Calculated minimum direct gap and surface energy of films with (111) faces

The table lists the minimum direct gap and surface energy of 11 films with (111) faces, calculated with PBEsol in Quantum ESPRESSO.

```
crystal     crystal structure    film  minimum direct gap (eV)  surface energy (J/m²)
Cu2O(111)               Pn-3m   9.7 Å                      0.6                  0.913
Ag2O(111)               Pn-3m   5.4 Å                      0.7                  0.618
Mg2Sn(111)       antifluorite  11.7 Å                      1.0                  0.511
Mg2Si(111)       antifluorite  18.3 Å                      1.1                  0.665
Mg3P2(111)              Pn-3m   6.9 Å                      1.4                  0.471
Rb2Se(111)       antifluorite  13.8 Å                      2.0                  0.153
PbF2(111)            fluorite   6.8 Å                      4.6                  0.218
CaCl2(111)           fluorite   3.8 Å                      5.2                  0.209
BaCl2(111)           fluorite   4.2 Å                      5.3                  0.214
SrCl2(111)           fluorite  16.0 Å                      5.5                  0.208
SrF2(111)            fluorite  10.0 Å                      6.5                  0.381
```

The surface energy was highest for Cu2O(111), with 0.913 J/m², and lowest for Rb2Se(111), with 0.153 J/m². Where the minimum direct gap was larger, the surface energy was usually lower. Against this, SrF2(111) had a larger minimum direct gap than Rb2Se(111) (6.5 eV and 2.0 eV), while its surface energy was higher (0.381 J/m² and 0.153 J/m²). Averaged over the 3 crystals that contain chlorine, the surface energy was 0.210 J/m², against 0.491 J/m² for the rest.